Here are 10 crystals that contain aluminium. We calculated their band gaps with revPBE+D3(BJ), using GPAW. Before these runs, the structures had already been relaxed, using PBEsol. The mean atomic mass is here for reference. It's fixed by the formula, not computed.

| crystal | structure | band gap (eV) | mean atomic mass (u) |
|---|---|---|---|
| Al2BiAs | R3m | 0.00 | 84.47 |
| Al5InAs3P3 | P1 | 1.54 | 47.28 |
| AlGaO3 | R-3 | 4.18 | 28.94 |
| Al5As4P | Imm2 | 1.48 | 46.56 |
| Al5InAs2P4 | P1 | 1.52 | 43.62 |
| Al5BN6 | R3 | 4.41 | 19.15 |
| InAlSb2 | I-42d | 0.71 | 96.33 |
| Al5Sb4P | Imm2 | 0.81 | 65.29 |
| Al5Ga2InN8 | Cm | 2.78 | 31.33 |
| Al4GaP5 | Imm2 | 1.65 | 33.25 |

Which crystal has the largest band gap? That's Al5BN6, at 4.41 eV. The smallest belongs to Al2BiAs, at 0.00 eV. Now compare the mean atomic mass with the band gap. A higher mean atomic mass mostly comes with a smaller band gap. Here's an exception. The mean atomic mass of Al5InAs3P3, 47.28 u, is higher than the 46.56 u of Al5As4P. Even so, the band gap of Al5InAs3P3 is larger: 1.54 eV, where Al5As4P has 1.48 eV.